**Crystals of space group C2/m that contain oxygen: band gap and maximum atomic spin moment**

The table lists the band gap and maximum atomic spin moment of 8 crystals of space group C2/m that contain oxygen, which we calculate with RPBE in SIESTA 5.4.2. Before these calculations, we relax the crystal structures with PBEsol. The mean atomic mass does not come from the calculations but follows from the formula.

```
crystal    band gap (eV)  mean atomic mass (u)  max. spin moment of an atom (μB)
CrAuO2             0.788                 70.24                              2.61
CrAgO2             0.963                 47.97                              2.58
Sr2NbRuO6          0.000                 46.52                              0.72
CuCrO2             1.380                 36.88                              2.70
Mn5O8              0.000                 30.98                              4.08
KCrO2              1.718                 30.77                              2.66
LiCrO2             1.641                 22.73                              2.53
Li2MnO3            1.584                 19.47                              2.66
```

Across the table, the maximum atomic spin moment gives no clear guide to the mean atomic mass. Compare CrAuO2 and Li2MnO3: the maximum atomic spin moment is almost equal (2.61 μB, 2.66 μB), whereas the mean atomic mass differs clearly (70.24 u, 19.47 u). Of all entries, Mn5O8 has the largest maximum atomic spin moment, at 4.08 μB, and Sr2NbRuO6 has the smallest, at 0.72 μB.

RPBE usually gives band gaps smaller than those found in measurements.